For 9 crystals of space group Pm-3m, the effective hole mass and band gap were calculated with PBE in CP2K 2026.2, and the results are collected in the table. All structures used here had previously been relaxed with PBEsol. Mean atomic masses are given for reference. They follow from the chemical formulas and are not results of the calculations.

<table>
<tr><th>crystal</th><th>hole mass (mₑ)</th><th>band gap (eV)</th><th>mean atomic mass (u)</th></tr>
<tr><td>Ca3GeSe4</td><td>0.09</td><td>0.8</td><td>63.6</td></tr>
<tr><td>Sr3GeSe4</td><td>0.15</td><td>1.0</td><td>81.4</td></tr>
<tr><td>Sr4Se3S</td><td>0.42</td><td>2.1</td><td>77.4</td></tr>
<tr><td>Sr4SeS3</td><td>0.47</td><td>2.3</td><td>65.7</td></tr>
<tr><td>Ba3MgS4</td><td>0.47</td><td>0.7</td><td>70.6</td></tr>
<tr><td>Sr3CaS4</td><td>0.50</td><td>2.3</td><td>53.9</td></tr>
<tr><td>Na4Br3Cl</td><td>1.03</td><td>4.4</td><td>45.9</td></tr>
<tr><td>Na4BrCl3</td><td>1.19</td><td>4.9</td><td>34.8</td></tr>
<tr><td>Ca3VO4</td><td>3.41</td><td>1.6</td><td>29.4</td></tr>
</table>

There is a tendency for the effective hole mass to be smaller where the mean atomic mass is higher. One counterexample is Sr4Se3S, whose mean atomic mass of 77.4 u is higher than that of Ca3GeSe4 (63.6 u), although its effective hole mass, 0.42 mₑ, is larger than the 0.09 mₑ of Ca3GeSe4.

As is usual for PBE, the calculated band gaps are likely somewhat smaller than measured ones.